The table lists density and volume per atom for 10 crystals of three elements, calculated with LDA in GPAW.

| crystal | structure | density (g/cm³) | volume per atom (Å³) |
|---|---|---|---|
| HfSiO | P4/nmm | 9.889 | 12.5 |
| TiNbRu2 | Heusler | 9.848 | 14.5 |
| LuTlTe2 | R-3m | 8.627 | 30.5 |
| YCdPb | half-Heusler | 8.499 | 26.6 |
| YCo2Ge2 | I4/mmm | 7.857 | 14.9 |
| TiNiSn | half-Heusler | 7.653 | 16.3 |
| HgSnS2 | P-4m2 | 5.662 | 28.1 |
| Zn5HgS6 | P3m1 | 5.142 | 19.4 |
| VInO4 | Cmcm | 4.899 | 13.0 |
| MgSc2S4 | spinel | 2.803 | 20.5 |

The densities do not follow the volumes per atom in any recognisable pattern. Density is obtained by dividing the mean atomic mass by the volume per atom. Taking u and Å³ as units, the quotient times 1.6605 is the density in g/cm³. The volume per atom ranges from 12.5 Å³ for HfSiO up to 30.5 Å³ for LuTlTe2.